Crystals that contain oxygen: effective electron mass and band gap

This table gives the effective electron mass and band gap of 8 crystals that contain oxygen. The figures were calculated, using RPBE within SIESTA 5.4.2. We take the structures as relaxed with PBEsol, a separate method from the one behind the tabulated values. Unlike the other columns, the mean atomic mass is fixed by the formula and was not computed.

```
crystal    structure  mean atomic mass (u)  electron mass (mₑ)  band gap (eV)
NaBi4IO6      P6/mmm                 90.15                0.31          2.004
ZrHf2SnO8       Pmm2                 57.91                0.46          2.641
Ge3CO8            C2                 29.82                0.54          3.551
Li2TaSbO6         R3                 41.26                0.70          3.101
LaScO3        P2_1/m                 46.37                0.85          4.189
Ba2CaWO6        I4/m                 59.46                0.87          2.979
TaV2SbO10         P4                 40.33                1.20          1.494
LaLuO3         P-3m1                 72.38                1.61          3.153
```

The effective electron mass and the band gap show no obvious connection across these crystals. The effective electron mass ranges from 0.31 mₑ for NaBi4IO6 up to 1.61 mₑ for LaLuO3. As a rule, RPBE gives band gaps that are smaller than the measured ones.